Each row below is one of 11 crystals that contain indium, with its formation energy, volume per atom and density of states near the Fermi level as calculated by GPAW using PBEsol.

| crystal | structure | formation energy (eV/atom) | volume per atom (Å³) | DOS within 0.2 eV of the Fermi level (states/eV per atom) |
|---|---|---|---|---|
| La2In3Pt3 | Amm2 | -0.694 | 22.44 | 0.479 |
| TaInSe4 | Cmmm | -0.439 | 25.38 | 0.214 |
| Ga4In2Au3 | P-3m1 | -0.261 | 20.37 | 0.324 |
| In2AgAu2 | P-3m1 | -0.190 | 20.65 | 0.261 |
| Al3InAs4 | I4/mmm | -0.157 | 19.37 | 0.485 |
| In2Ni3Ag | P-6m2 | -0.057 | 16.28 | 0.589 |
| In4Ag | I4_1/a | -0.004 | 23.94 | 0.446 |
| Mn3In2Ru3C2 | P4mm | 0.026 | 12.75 | 0.644 |
| InBP2 | R3m | 0.130 | 17.84 | 0.101 |
| In3CoAu2 | P3m1 | 0.149 | 19.31 | 0.692 |
| InBC | P6_3/mmc | 0.427 | 11.95 | 0.258 |

At the upper end of the formation energy range is InBC, with 0.427 eV/atom. At the lower end is La2In3Pt3, with -0.694 eV/atom. As a rule of thumb for this set, the higher the formation energy, the smaller the volume per atom, with some exceptions. An example that goes the other way: the formation energy of In4Ag (-0.004 eV/atom) is higher than that of Ga4In2Au3 (-0.261 eV/atom), and still In4Ag has a larger volume per atom, 23.94 Å³ compared with 20.37 Å³.